Calculations with PBEsol in VASP yield the work function and mean nearest-neighbour distance of 17 films that contain silicon, which the table collects.

| crystal | crystal structure | film | work function (eV) | mean nearest-neighbour distance (Å) |
|---|---|---|---|---|
| CoNiSi4(110) | I4_1/amd | 3.8 Å | 4.695 | 2.2824 |
| TiSi(100) | Cmmm | 3.6 Å | 3.791 | 2.6732 |
| Si7C(100) | C2/m | 7.5 Å | 4.821 | 2.0604 |
| Si4GeC(010) | Imm2 | 3.7 Å | 4.712 | 2.2030 |
| TiIrSi2(010) | P2_1/m | 8.0 Å | 4.848 | 2.4100 |
| TiMoSi2(100) | Pmn2_1 | 7.9 Å | 4.362 | 2.4309 |
| HfNi2Si(001) | Pmma | 18.1 Å | 4.122 | 2.4068 |
| CrSi2(0001) | P6_422 | 10.5 Å | 4.336 | 2.3881 |
| WSi2(110) | I4/mmm | 11.3 Å | 4.390 | 2.5360 |
| ZrPtSi2(010) | Pmc2_1 | 6.9 Å | 3.062 | 2.5064 |
| NiPtSiGe(110) | Pmm2 | 9.5 Å | 4.884 | 2.3567 |
| NiSi(010) | Pmmn | 16.3 Å | 4.901 | 2.3179 |
| Ni3PdSi4(001) | – | 9 Å, Pd at the surface | 4.738 | 2.3379 |
| ZrHf2TaSi4(100) | – | 11 Å, Ta at the surface | 4.199 | 2.6117 |
| FeCoSi4(110) | – | 8 Å, Co at the surface | 4.895 | 2.2922 |
| CoNiSi2(100) | Pmn2_1 | 4.7 Å | 4.898 | 2.2234 |
| HfTiNi2Si4(100) | – | 8 Å, Hf at the surface | 4.114 | 2.3908 |

A larger mean nearest-neighbour distance is, for the most part, accompanied by a smaller work function. The tendency does not hold for WSi2(110) and HfTiNi2Si4(100). Although WSi2(110) has a larger mean nearest-neighbour distance (2.5360 Å, compared with 2.3908 Å), its work function is larger: 4.390 eV against 4.114 eV.

NiSi(010) and Si7C(100) form a second exception: NiSi(010) has the larger mean nearest-neighbour distance (2.3179 Å against 2.0604 Å), yet its work function is larger (4.901 eV against 4.821 eV). Of the crystals in the table, TiSi(100) has the largest mean nearest-neighbour distance, 2.6732 Å, and Si7C(100) the smallest mean nearest-neighbour distance, 2.0604 Å.